I used GPAW with PBEsol+D3(BJ) to calculate the effective electron mass, effective hole mass and mean nearest-neighbour distance for 7 crystals that contain mercury. The table gives the values I obtained.

| crystal | structure | electron mass (mₑ) | hole mass (mₑ) | mean nearest-neighbour distance (Å) |
|---|---|---|---|---|
| HgF2 | fluorite | 0.28 | 2.3 | 2.39 |
| MgHgS2 | P-4m2 | 0.15 | 0.4 | 2.45 |
| BeHgS2 | R3m | 0.14 | 0.3 | 2.18 |
| MgHgS2 | R3m | 0.11 | 0.3 | 2.45 |
| ZnHgS2 | P-4m2 | 0.08 | 0.2 | 2.36 |
| ZnHgS2 | R3m | 0.07 | 0.2 | 2.35 |
| AlHgAsSe | R3m | 0.04 | 0.1 | 2.45 |

For these crystals, knowing the effective hole mass does not tell me much about the mean nearest-neighbour distance.